**Computed mean nearest-neighbour distance, shear modulus and Debye temperature in crystals that contain vanadium**

For 16 crystals that contain vanadium, the mean nearest-neighbour distance, shear modulus and Debye temperature were calculated with CHGNet 0.3.0, using the chgnet package. The values are collected below. Mean atomic masses are given for comparison. They follow from the formula and are not an output of the calculations.

| crystal | mean nearest-neighbour distance (Å) | mean atomic mass (u) | shear modulus (GPa) | elastic Debye temperature (K) |
|---|---|---|---|---|
| Ta2NbVO8 (Cmm2) | 2.004 | 52.81 | 45.5 | 367 |
| Ca2VSbO6 (P2_1/c) | 2.065 | 34.89 | 55.6 | 495 |
| Ta3VO8 (P2/m) | 1.976 | 60.15 | 34.6 | 300 |
| Sr2VAlO6 (Fm-3m) | 2.076 | 34.92 | 74.8 | 566 |
| TaNb2VO8 (P-1) | 2.022 | 45.47 | 43.1 | 384 |
| VSn3O8 (Immm) | 2.017 | 44.59 | 48.8 | 411 |
| TaV3O10 (P1) | 1.771 | 35.27 | 35.9 | 389 |
| Ca2VGaO6 (P2_1/c) | 1.994 | 29.68 | 64.7 | 571 |
| Cs2KScV2O8 (P3m1) | 2.045 | 41.41 | 19.1 | 284 |
| Ta3VO10 (P1) | 1.867 | 53.84 | 42.3 | 346 |
| V3GeS4O (P-6m2) | 2.228 | 41.08 | 33.1 | 375 |
| NbVIn2O8 (P2) | 1.929 | 41.79 | 28.6 | 327 |
| NbVIr2O8 (Immm) | 2.003 | 54.69 | 36.2 | 319 |
| VMn (CsCl type) | 2.493 | 52.94 | 32.7 | 312 |
| HfV3O8 (C2/m) | 1.921 | 38.28 | 65.5 | 507 |
| TaV3O8 (C2/m) | 1.956 | 38.48 | 57.9 | 475 |

The shear modulus is highest for Sr2VAlO6 (74.8 GPa) and lowest for Cs2KScV2O8 (19.1 GPa). As a tendency, the crystals with the higher shear moduli are also those with the higher Debye temperatures, with some exceptions. Compare Ta2NbVO8 and TaV3O10: the shear modulus is 45.5 GPa for Ta2NbVO8 and 35.9 GPa for TaV3O10, while the Debye temperature is 367 K and 389 K. So here the higher shear modulus goes with the lower Debye temperature.

Not all of these crystals are necessarily possible to make. The calculations do not settle that, and some exist only on paper.